Below are 14 crystals that contain indium. Their band gaps come from HSE03 calculations run in the unnamed code. Structural relaxation was done first, with PBEsol, and the calculations here were run on the resulting structures. Mean atomic masses are given for comparison. They follow from the formula and are not an output of the calculations.

```
crystal             band gap (eV)  mean atomic mass (u)
ScInO3 (R3c)                  4.2                    42
AlGaIn2O6 (R3)                3.5                    42
Sc2AlInN4 (R-3m)              2.4                    36
Sc4InN5 (C2/m)                1.6                    36
ScInN2 (P4/mmm)               1.5                    47
AlGaInAs3 (C222_1)            1.3                    73
YGa2InN4 (I-4m2)              1.1                    50
Al3InSb3As (R3m)              1.0                    79
InCu7O4 (C2/m)                0.9                    52
In5As3P2 (R3m)                0.6                    86
GaInAs2 (P3m1)                0.3                    84
In6Sb3As2P (P3m1)             0.0                   103
In3SbAsN (P3m1)               0.0                    93
In3Au12Sb (Fmm2)              0.0                   177
```

On the whole, the band gap falls as the mean atomic mass rises: where the mean atomic mass is higher, the band gap tends to be smaller. ScInO3 and Sc2AlInN4 go the other way. Although the mean atomic mass of ScInO3 is higher (42 u versus 36 u), its band gap of 4.2 eV is larger than the 2.4 eV found for Sc2AlInN4. The 3 crystals that contain oxygen have a mean band gap of 2.9 eV, the others one of 0.9 eV.